**Calculated mean nearest-neighbour distance, density of states near the Fermi level, formation energy and density for crystals of space group R3m**

For this report, 9 crystals of space group R3m were studied. Their mean nearest-neighbour distance, density of states near the Fermi level, formation energy and density, as calculated with PBE in VASP, are shown in the table.

```
crystal     mean nearest-neighbour distance (Å)  DOS within 0.2 eV of the Fermi level (states/eV per atom)  formation energy (eV/atom)  density (g/cm³)
TiTa2Nb2N5                                 2.18                                                        0.5                     −1.0953            10.45
ZrTaSiC                                    2.36                                                        0.6                     −0.5643             8.58
HfAgS2                                     2.62                                                        0.4                     −0.9151             7.50
Ta2Si3C5                                   1.95                                                        0.3                     −0.0537             6.98
CaHfPN                                     2.45                                                        0.2                     −1.2842             6.57
GaIn3As3N                                  2.46                                                        0.1                      0.0768             5.40
Mg2Sn2As3                                  2.75                                                        0.3                     −0.2109             5.05
Si3Sn2C3                                   2.02                                                        0.2                      0.3928             4.66
TiV2Si2C5                                  1.93                                                        0.5                     −0.0481             3.87
```

Crystals with a higher density mostly have a lower formation energy, although this is a tendency and not a strict rule. ZrTaSiC departs from this tendency: its density is higher than that of CaHfPN (8.58 g/cm³ against 6.57 g/cm³), yet its formation energy is higher (−0.5643 eV/atom against −1.2842 eV/atom). It is common for PBE to give slightly too large volumes, and as a result slightly too low densities.